Calculations with PET-OMat-S in UPET 0.3.1 provided the Debye temperature, longitudinal speed of sound, shear modulus and formation energy of 8 crystals of space group R3, which are presented in the following table.

```
crystal    elastic Debye temperature (K)  longitudinal speed of sound (km/s)  shear modulus (GPa)  formation energy (eV/atom)
NbCr2AlS6                            443                                 6.0                47.59                      -0.829
Co3IrSi4                             490                                 6.4                96.27                      -0.591
TaWMoN3                              553                                 6.7               176.10                      -0.637
Al4Co3Ni                             495                                 6.5                68.50                      -0.467
Pd4Se7S                              170                                 3.7                13.04                      -0.256
Y3Au3SeS5                            162                                 3.2                12.11                      -1.087
Si5SnC6                              915                                10.0               158.95                      -0.038
CoAuSn2                              207                                 3.6                28.54                      -0.090
```

A positive relation between Debye temperature and longitudinal speed of sound is apparent. Crystals whose Debye temperature is higher generally have a higher longitudinal speed of sound, though not in every case. CoAuSn2 and Pd4Se7S go against this tendency. CoAuSn2 has the higher Debye temperature of the two (207 K against 170 K). Yet its longitudinal speed of sound is lower: 3.6 km/s against 3.7 km/s.

Among the crystals in the table, Si5SnC6 has the highest Debye temperature, at 915 K, and Y3Au3SeS5 has the lowest Debye temperature, at 162 K. Averaged over the 3 crystals that contain sulfur, the Debye temperature is 258 K. The remaining crystals average 532 K.